### Crystals that contain arsenic: calculated volume per atom, band gap and estimated Vickers hardness

For this exercise we took 9 crystals that contain arsenic and calculated their volume per atom, band gap and estimated Vickers hardness with WC, using GPAW. The results are in the table.

```
crystal,volume per atom (Å³),band gap (eV),estimated Vickers hardness (GPa)
InAs (zinc blende),28.1,0.0,4.0
GaAs (wurtzite),23.0,0.3,6.2
Ga5As4P (I-4),22.5,0.6,6.5
Ga4As3P (Amm2),22.4,0.6,6.6
AlGaB2As4 (P-42m),18.0,0.6,9.5
AlInAs2 (P-4m2),25.3,0.6,4.9
Al4As3P (Amm2),22.3,1.2,6.2
Al3As2P (P3m1),22.1,1.3,6.3
Al3AsP2 (I-4m2),21.3,1.4,6.6
```

As a rule, a higher estimated Vickers hardness went along with a smaller volume per atom in this table. The rule was a tendency, and it had exceptions. The trend breaks for Ga5As4P and Al4As3P. Although the estimated Vickers hardness of Ga5As4P is higher (6.5 GPa, compared with 6.2 GPa for Al4As3P), the volume per atom of Ga5As4P is larger (22.5 Å³, compared with 22.3 Å³). The estimated Vickers hardness was highest for AlGaB2As4 at 9.5 GPa and lowest for InAs at 4.0 GPa. The 4 crystals that contain gallium had a mean estimated Vickers hardness of 7.2 GPa. For the other crystals the mean was 5.6 GPa.